Crystals of space group Pm: transverse speed of sound, maximum zone-centre phonon frequency without LO shift and longitudinal speed of sound

The transverse speed of sound, maximum zone-centre phonon frequency without LO shift and longitudinal speed of sound of 10 crystals of space group Pm in this table come from GFN1-xTB calculations in tblite 0.8.0.

\begin{tabular}{lrrr}
\hline
crystal & transverse speed of sound (km/s) & max. phonon at Γ, no LO shift (cm⁻¹) & longitudinal speed of sound (km/s) \\
\hline
Si5Ge6Sn & 2.959 & 344.1 & 5.5 \\
Ga4SbAs2P & 2.422 & 294.2 & 4.5 \\
ZrSi5N8 & 3.931 & 947.8 & 8.1 \\
Al3BAs2P2 & 3.333 & 560.8 & 6.2 \\
Co2Ni2Si3Ge & 2.807 & 381.7 & 5.5 \\
AlGa2BiP4 & 2.564 & 401.1 & 4.6 \\
Si5SnN8 & 4.392 & 931.2 & 8.0 \\
Al4As3P & 2.951 & 398.3 & 5.6 \\
Al8As5P3 & 3.090 & 417.1 & 5.8 \\
Al7GaP8 & 3.900 & 385.2 & 6.9 \\
\hline
\end{tabular}

Crystals with a higher longitudinal speed of sound mostly have a higher maximum zone-centre phonon frequency without LO shift as well. An exception: Al7GaP8 has a higher longitudinal speed of sound than AlGa2BiP4 (6.9 km/s against 4.6 km/s), while its maximum zone-centre phonon frequency without LO shift is lower (385.2 cm⁻¹ against 401.1 cm⁻¹). ZrSi5N8 has the highest maximum zone-centre phonon frequency without LO shift in the table, 947.8 cm⁻¹, and Ga4SbAs2P the lowest, 294.2 cm⁻¹.